Mean nearest-neighbour distance, shear modulus and bulk modulus computed for a set of crystals that contain silicon

The values of mean nearest-neighbour distance, shear modulus and bulk modulus shown here for 9 crystals that contain silicon were obtained from calculations with PBEsol, run in Quantum ESPRESSO 7.5.

```
crystal    structure  mean nearest-neighbour distance (Å)  shear modulus (GPa)  bulk modulus (GPa)
Si3C5          P-43m                                 1.73                219.5                 251
TiSi5N8        F-43m                                 1.85                178.8                 286
Si3SnC4        P-43m                                 1.94                147.7                 197
HfSi5N8        F-43m                                 1.86                142.1                 276
ZrSiO4          Cmmm                                 1.85                126.2                 246
TiPtSi          Pnma                                 2.46                105.3                 207
Mg2TiSiO6         R3                                 1.85                100.8                 184
LiPd2Si      Heusler                                 2.54                 47.0                 159
Cs2SiF6        Fm-3m                                 2.03                  7.0                  19
```

Among these crystals, LiPd2Si has the largest mean nearest-neighbour distance, 2.54 Å, and Si3C5 has the smallest, 1.73 Å. As a rule, though not without exceptions, the mean nearest-neighbour distance is smaller for crystals whose shear modulus is higher. A departure from this pattern is seen for Si3SnC4 and Mg2TiSiO6. Their shear moduli are 147.7 GPa and 100.8 GPa, so Si3SnC4 has the higher shear modulus, but the mean nearest-neighbour distances are 1.94 Å and 1.85 Å, so the mean nearest-neighbour distance of Si3SnC4 is larger.